Memo on defect formation energy and outward shift of the neighbours of point defects in crystals that contain aluminium

For 7 point defects in crystals that contain aluminium I calculated the defect formation energy and outward shift of the neighbours with PET-OMat-S in UPET 0.3.1. The results are in the table that follows.

| crystal | crystal structure | defect | defect formation energy (eV) | mean outward shift of neighbours (Å) |
|---|---|---|---|---|
| Al2SbAs | R3m | Al-on-As antisite, cell of 28 atoms | 2.874 | 0.06 |
| ScAlSb2 | R3m | Al vacancy, cell of 27 atoms | 2.653 | -0.12 |
| AlTlSeS | R3m | S vacancy, cell of 27 atoms | 2.082 | 0.36 |
| AlB2Sb2As | P3m1 | Sb-on-As antisite, cell of 24 atoms | 1.387 | 0.12 |
| AlInSbP | Pmm2 | Al-on-In antisite, cell of 32 atoms | -0.386 | -0.15 |
| AlCuTe2 | P-3m1 | Cu vacancy, cell of 35 atoms | -0.538 | 0.00 |
| Sc2AlGaO6 | R3 | Sc-on-Ga antisite, cell of 40 atoms | -4.147 | 0.06 |

Knowing the outward shift of the neighbours of a crystal in this set tells me little about its defect formation energy. No crystal in the table exceeds the S vacancy in AlTlSeS in outward shift of the neighbours (0.36 Å), and none falls below the Al-on-In antisite in AlInSbP (-0.15 Å). Defect energies are given for neutral defects, with atoms exchanged with the pure elements.